### Elastic constant C33 and elastic constant C13 of crystals that contain titanium

Listed below are 16 crystals that contain titanium with their elastic constant C33 and elastic constant C13, as calculated with PET-OMat-S in UPET 0.3.1.

```json
[
  {"crystal": "TiPdTe4", "structure": "P-3m1", "C33 (GPa)": 31.4, "C13 (GPa)": 25},
  {"crystal": "TiCoCuAg", "structure": "P4mm", "C33 (GPa)": 128.6, "C13 (GPa)": 112},
  {"crystal": "TiAlInCu", "structure": "P4mm", "C33 (GPa)": 147.4, "C13 (GPa)": 76},
  {"crystal": "HfTi5Ge4", "structure": "P4/m", "C33 (GPa)": 183.0, "C13 (GPa)": 79},
  {"crystal": "Ti2AlW", "structure": "P4/mmm", "C33 (GPa)": 200.5, "C13 (GPa)": 93},
  {"crystal": "TiNiSi2", "structure": "P4/mmm", "C33 (GPa)": 214.1, "C13 (GPa)": 108},
  {"crystal": "Ti4NiP", "structure": "P4/mcc", "C33 (GPa)": 238.9, "C13 (GPa)": 85},
  {"crystal": "HfTiGe2", "structure": "P4/mmm", "C33 (GPa)": 252.0, "C13 (GPa)": 41},
  {"crystal": "TiCo8Mo3", "structure": "P3m1", "C33 (GPa)": 312.9, "C13 (GPa)": 114},
  {"crystal": "Ti3MoSi2", "structure": "P-3m1", "C33 (GPa)": 365.4, "C13 (GPa)": 63},
  {"crystal": "Hf2TiCN2", "structure": "P3m1", "C33 (GPa)": 434.4, "C13 (GPa)": 140},
  {"crystal": "TiCo6Si3Ge3", "structure": "P6mm", "C33 (GPa)": 438.3, "C13 (GPa)": 105},
  {"crystal": "ZrTi5N6", "structure": "P-3m1", "C33 (GPa)": 438.7, "C13 (GPa)": 180},
  {"crystal": "Ti2NbCN2", "structure": "I4mm", "C33 (GPa)": 442.3, "C13 (GPa)": 134},
  {"crystal": "TiWCN", "structure": "R3m", "C33 (GPa)": 470.3, "C13 (GPa)": 204},
  {"crystal": "HfTi2N3", "structure": "I4/mmm", "C33 (GPa)": 488.9, "C13 (GPa)": 125}
]
```

The table showed a tendency for crystals of higher elastic constant C33 to have a higher elastic constant C13. Compared with TiCoCuAg, Ti3MoSi2 had a higher elastic constant C33, 365.4 GPa against 128.6 GPa, but a lower elastic constant C13, 63 GPa against 112 GPa, contrary to the tendency. No crystal in the table exceeded TiWCN in elastic constant C13, which came to 204 GPa, and none fell below TiPdTe4, at 25 GPa.

Calculations of this kind did not show whether all of these crystals can be made, and some of them exist only on paper.